Below are 11 crystals that contain zinc with their density of states near the Fermi level, mean nearest-neighbour distance and density. The values come from calculations with PBEsol, run in Quantum ESPRESSO 7.5.

\begin{tabular}{lrrrr}
\hline
crystal & structure & DOS within 0.2 eV of the Fermi level (states/eV per atom) & mean nearest-neighbour distance (Å) & density (g/cm³) \\
\hline
ZnAl2SiO6 & P4/mmm & 0.1 & 1.905 & 4.216 \\
Zn2PH & P-6m2 & 0.1 & 2.284 & 4.301 \\
Zn2PF & P-6m2 & 0.1 & 2.328 & 4.565 \\
ZnSiAs2 & R3m & 0.2 & 2.360 & 4.673 \\
Zn2PCl & P-6m2 & 0.1 & 2.424 & 4.145 \\
Zn2Al3 & P-3m1 & 0.4 & 2.577 & 4.098 \\
Zn4InAs3 & P4/mmm & 0.2 & 2.622 & 6.224 \\
LaZn5 & P6/mmm & 0.4 & 2.685 & 7.453 \\
Ti3Zn & Cu3Au type & 1.1 & 2.799 & 5.594 \\
MnZnTe2 & P-3m1 & 0.5 & 2.831 & 6.834 \\
Hf4ZnAu & C2/m & 0.6 & 2.899 & 13.910 \\
\hline
\end{tabular}

The mean nearest-neighbour distance ranges from 1.905 Å for ZnAl2SiO6 to 2.899 Å for Hf4ZnAu. The density of states near the Fermi level and the mean nearest-neighbour distance tend to rise together. A higher density of states near the Fermi level mostly goes with a larger mean nearest-neighbour distance. One exception is ZnSiAs2. It has a higher density of states near the Fermi level than Zn2PCl (0.2 states/eV per atom against 0.1 states/eV per atom), but a smaller mean nearest-neighbour distance (2.360 Å against 2.424 Å).